Screening results: Young's modulus, mean nearest-neighbour distance and Poisson's ratio for crystals of two elements

This table brings together the Young's modulus, mean nearest-neighbour distance and Poisson's ratio of 14 crystals of two elements. The numbers come from calculations with PBE in CP2K 2026.2.

| crystal | structure | Young's modulus (GPa) | mean nearest-neighbour distance (Å) | Poisson's ratio |
|---|---|---|---|---|
| HgTe | P3_221 | 24.87 | 2.77 | 0.2938 |
| InS | rock salt | 37.08 | 2.85 | 0.3918 |
| InP | NiAs type | 61.43 | 2.79 | 0.3550 |
| Ti3Au | Cu3Au type | 68.99 | 2.88 | 0.4152 |
| SrSi2 | I4_1/amd | 91.64 | 2.62 | 0.2206 |
| Mg2Si | antifluorite | 109.22 | 2.75 | 0.1676 |
| TaNb3 | Fm-3m | 109.78 | 2.88 | 0.3952 |
| SiGe2 | Pmn2_1 | 124.92 | 2.44 | 0.1944 |
| NiW3 | Fm-3m | 138.16 | 2.69 | 0.4138 |
| SnC | zinc blende | 208.87 | 2.22 | 0.2012 |
| ZrO2 | P4_2/mnm | 238.58 | 2.11 | 0.2989 |
| TaN | rock salt | 329.83 | 2.20 | 0.3337 |
| WP | WC type | 361.28 | 2.46 | 0.2501 |
| MoSi2 | P6_222 | 364.34 | 2.57 | 0.2065 |

Crystals with a higher Young's modulus mostly have a smaller mean nearest-neighbour distance, though the trend is not strict. Not every crystal fits, though. TaNb3 has a Young's modulus of 109.78 GPa against 24.87 GPa for HgTe, but its mean nearest-neighbour distance, at 2.88 Å, is larger than the 2.77 Å of HgTe. The same happens with MoSi2 and SnC. Although MoSi2 has the higher Young's modulus of the two (364.34 GPa versus 208.87 GPa), its mean nearest-neighbour distance is larger, with 2.57 Å for MoSi2 against 2.22 Å for SnC.